## Calculated electronic permittivity, static permittivity, minimum direct gap and Poisson's ratio of crystals of space group F-43m

This brief records the electronic permittivity, static permittivity, minimum direct gap and Poisson's ratio calculated for 6 crystals of space group F-43m. All values came from PBEsol calculations run in the unnamed code.

```
crystal    electronic relative permittivity  static relative permittivity  minimum direct gap (eV)  Poisson's ratio
Mg4SiSnO8                              3.45                            10                      3.2            0.283
Mg4SiGeO8                              3.27                             8                      3.9            0.243
Mg4HfSiO8                              3.40                            10                      4.3            0.303
TiSiO4                                 2.60                             5                      4.4            0.396
HfGeO4                                 2.32                             4                      4.6            0.413
Mg4TiSiO8                              3.49                             9                      4.7            0.266
```

The highest Poisson's ratio in the table belonged to HfGeO4 (0.413), the lowest to Mg4SiGeO8 (0.243). In general, the Poisson's ratio was lower where the electronic permittivity was higher. Mg4SiSnO8 and Mg4SiGeO8 went against this tendency. Mg4SiSnO8 had the higher electronic permittivity (3.45 against 3.27), yet its Poisson's ratio (0.283) was higher than that of Mg4SiGeO8 (0.243).